### Formation energy and volume per atom across crystals that contain cobalt

Below are calculated values of the formation energy and volume per atom for 12 crystals that contain cobalt. The method throughout was PBE, run in GPAW.

<table>
<tr><th>crystal</th><th>structure</th><th>formation energy (eV/atom)</th><th>volume per atom (Å³)</th></tr>
<tr><td>CoCu</td><td>I4_1/amd</td><td>0.156</td><td>11.47</td></tr>
<tr><td>Al2Co</td><td>P2/m</td><td>-0.322</td><td>13.15</td></tr>
<tr><td>Al5Co2Ru3</td><td>P2/m</td><td>-0.610</td><td>12.90</td></tr>
<tr><td>Fe5CoSe6</td><td>P-3m1</td><td>-0.077</td><td>15.90</td></tr>
<tr><td>Co3Ni2Pd5</td><td>P3m1</td><td>0.074</td><td>13.39</td></tr>
<tr><td>Fe2CoNiB2</td><td>Fmm2</td><td>-0.244</td><td>8.94</td></tr>
<tr><td>FeCoPd</td><td>I4mm</td><td>0.019</td><td>13.03</td></tr>
<tr><td>ZrCo2Si2</td><td>I4/mmm</td><td>-0.803</td><td>13.60</td></tr>
<tr><td>Sr2MnCoO5</td><td>P4/mmm</td><td>-2.012</td><td>12.63</td></tr>
<tr><td>Al6CoAu</td><td>P-6m2</td><td>-0.146</td><td>16.03</td></tr>
<tr><td>HfCo2WSi2</td><td>Pmc2_1</td><td>-0.638</td><td>13.51</td></tr>
<tr><td>CoMoSi4</td><td>P4/mmm</td><td>-0.305</td><td>12.83</td></tr>
</table>

Sorting by volume per atom does not bring the formation energy into any recognisable order here. With a volume per atom of 12.63 Å³, Sr2MnCoO5 is very near CoMoSi4 at 12.83 Å³. The formation energy is another matter: -2.012 eV/atom against -0.305 eV/atom. The volume per atom is largest for Al6CoAu (16.03 Å³) and smallest for Fe2CoNiB2 (8.94 Å³).